# Table of distance to the site's neighbours and change in volume per atom for point defects in crystals that contain oxygen

The following 9 point defects in crystals that contain oxygen were calculated with PET-OMAD-S+D3(BJ). The program was UPET 0.3.1. The table shows their distance to the site's neighbours and change in volume per atom.

```
crystal    crystal structure                                             defect  mean distance to neighbours (Å)  change in volume (%)
ZnGaNO                Pca2_1                         Ge-doped, cell of 32 atoms                            1.854                  0.15
AlAgO2              P6_3/mmc                                           5.56% As                            2.075                  1.46
LiAlO2              P4_12_12                                             25% Mg                            2.001                  5.23
Y2O3                   P-3m1                         La-doped, cell of 45 atoms                            2.475                  1.34
LiInO2                P4/nmm  12.5% Mg, +1.5% biaxial strain in the (001) plane                            1.920                  0.59
BaSrZr2O6               Imm2                                            16.7% F                            2.228                  2.26
GeSn3O8                 Pmmm                         Ga-doped, cell of 24 atoms                            1.962                 −2.22
SiO2                  rutile                         Ge-doped, cell of 24 atoms                            1.852                  2.42
ZrHfO4                  Cmmm                                             25% Ga                            2.014                 −2.04
```

The table gives no sign of a clear link between the change in volume per atom and the distance to the site's neighbours. Among these crystals, the change in volume per atom of LiAlO2 with 25% Mg is largest, namely 5.23 %. That of Ga-doped GeSn3O8 is smallest, namely −2.22 %.